**Band gap and effective electron mass in a set of crystals that contain sodium**

For 8 crystals that contain sodium, the band gap and effective electron mass were obtained from SCAN calculations carried out with VASP, and the results are collected in the following table. The atomic positions and cell shapes had been optimized beforehand with r2SCAN. The mean atomic mass is obtained from the formula, not from the computational results.

```
crystal                mean atomic mass (u)  band gap (eV)  electron mass (mₑ)
NaHSO4 (P2_1/c)                       17.15            6.4                0.54
NaLiH2S2 (Pm)                         16.01            3.8                0.51
Na2TaNbO6 (R3)                        41.58            3.2                0.75
NaLaSn2O6 (P4/mmm)                    49.53            2.3                0.24
RbNaSe (half-Heusler)                 62.48            2.2                0.30
NaAgH2S2 (Pm)                         32.83            2.0                0.30
NaAuH2S2 (Pm)                         47.68            1.3                0.26
Na2SnAs2 (Ibam)                       62.91            1.0                0.53
```

A higher mean atomic mass is usually accompanied by a smaller band gap in this table. An exception is NaLaSn2O6 compared with NaAgH2S2. Its mean atomic mass is higher: 49.53 u versus 32.83 u. Its band gap is larger: 2.3 eV versus 2.0 eV. The extremes of the band gap in this set are NaHSO4, at 6.4 eV, and Na2SnAs2, at 1.0 eV, the former being the largest and the latter the smallest.